This page lists the net spin moment per atom and volume per atom of 18 crystals of four elements. I calculated all values with PBE in VASP.

```
crystal	net moment per atom (μB)	volume per atom (Å³)
SrMnZnSb2 (Pnma)	0.000	26.88
YbMnCrBi2 (P3m1)	0.093	26.73
Sr3Ni3SbAs2 (I4_1md)	0.000	22.69
LaZnCrAl3 (Pmma)	0.380	19.19
CaAl3Ga6Fe2 (P6/mmm)	0.000	16.93
KCr2FeO8 (C2/m)	0.417	16.12
V10CdFe2Sn3 (Pmmm)	0.089	14.94
V3Ga3PtRh2 (P-62m)	0.000	14.32
MnGaCuPt (F-43m)	0.960	14.22
La3Co2Rh6B6 (Fmmm)	0.000	13.55
TiNi6SiGe5 (P-6m2)	0.056	13.16
Zr2V3Fe9P7 (P-6)	0.380	12.34
VFeCoGe (F-43m)	0.493	11.88
LuAlFeO4 (R3m)	0.571	11.76
Mn2Fe4CoNi (Pmmm)	2.099	11.60
Na2V3MnO8 (R3)	0.571	11.49
MnFe4Co6Ni5 (Fmmm)	1.625	11.21
CrFeCoO4 (Imma)	0.999	10.07
```

I see a general tendency for a larger net spin moment per atom to go with a smaller volume per atom. One case against the trend: for LaZnCrAl3 the net spin moment per atom is 0.380 μB and the volume per atom is 19.19 Å³, for La3Co2Rh6B6 the net spin moment per atom is 0.000 μB and the volume per atom is 13.55 Å³. The larger net spin moment per atom here comes with the larger volume per atom. Mean net spin moment per atom: 1.043 μB for the 5 crystals that contain cobalt, 0.271 μB for all others.